### Maximum atomic spin moment and gap between filled and empty levels of point defects in crystals that contain oxygen

We calculate the maximum atomic spin moment and gap between filled and empty levels of 6 point defects in crystals that contain oxygen with LDA, using CP2K, and collect the results below. Before these runs, rev-vdW-DF2 relaxes each crystal structure.

\begin{tabular}{lrrrr}
\hline
crystal & crystal structure & defect & max. spin moment of an atom (μB) & gap between filled and empty levels (eV) \\
\hline
PbHClO & Pnma & Sb-doped, cell of 32 atoms & 0.799 & 0.39 \\
CrBrO & Pmmn & O vacancy, cell of 23 atoms & 3.106 & 0.25 \\
CrInCl2O2 & Pmm2 & Sn-doped, cell of 24 atoms & 2.978 & 0.16 \\
MnH2O2 & C2/m & H vacancy, cell of 29 atoms & 4.795 & 0.12 \\
NiH2O2 & P-3m1 & 5.56\% N, +0.75\% biaxial strain in the (0001) plane & 1.573 & 0.00 \\
SiGeO4 & P-4m2 & Si vacancy, cell of 23 atoms & 0.957 & 0.00 \\
\hline
\end{tabular}

Across the table, the gap between filled and empty levels and the maximum atomic spin moment vary without a clear connection. The H vacancy in MnH2O2 tops the table in maximum atomic spin moment with 4.795 μB. Sb-doped PbHClO sits at the bottom with 0.799 μB.